Maximum zone-centre phonon frequency without LO shift and lattice parameter c of crystals of space group P4mm that contain fluorine

The table below lists the maximum zone-centre phonon frequency without LO shift and lattice parameter c of 6 crystals of space group P4mm that contain fluorine, all calculated with SevenNet-l3i5 in SevenNet.

| crystal | max. phonon at Γ, no LO shift (cm⁻¹) | c (Å) |
|---|---|---|
| NaBiBr2F2 | 262.92 | 7.179 |
| NaBiCl2F2 | 306.66 | 6.724 |
| Sr2Li2SeSF2 | 422.90 | 9.102 |
| Sr2Au2SeSF2 | 281.65 | 9.449 |
| CsRbClF | 160.79 | 7.056 |
| Sr2Cu2SeSF2 | 293.23 | 8.859 |

Of all the crystals in the table, Sr2Li2SeSF2 has the highest maximum zone-centre phonon frequency without LO shift, 422.90 cm⁻¹, and CsRbClF the lowest, 160.79 cm⁻¹. If we compare the maximum zone-centre phonon frequency without LO shift with the lattice parameter c, no clear pattern emerges from these crystals. The 3 crystals that contain sulfur have a mean maximum zone-centre phonon frequency without LO shift of 332.59 cm⁻¹, while the others average 243.46 cm⁻¹.